### Computed bulk modulus, Poisson's ratio, mean nearest-neighbour distance and shear modulus of crystals of space group I-4m2

Below are the bulk modulus, Poisson's ratio, mean nearest-neighbour distance and shear modulus of 6 crystals of space group I-4m2. These were computed, not measured. We used MACE-MPA-0 as run in MACE.

```
crystal    bulk modulus (GPa)  Poisson's ratio  mean nearest-neighbour distance (Å)  shear modulus (GPa)
TaSi2SbO8                 195            0.348                               1.7466                   66
Th2SiGeO8                 152            0.331                               1.8275                   58
Si8Ge3C5                  133            0.324                               2.0132                   53
LaScAs2O8                 111            0.344                               1.8292                   39
LaGdV2O8                  114            0.348                               1.8579                   39
BaFeCoAs2                  88            0.328                               2.5377                   34
```

The bulk modulus ranged from 88 GPa for BaFeCoAs2 to 195 GPa for TaSi2SbO8. A higher shear modulus generally went with a higher bulk modulus. This was a tendency, not a strict rule. Among the crystals that contain silicon, 3 in all, the bulk modulus averaged 160 GPa. The remaining crystals averaged 104 GPa.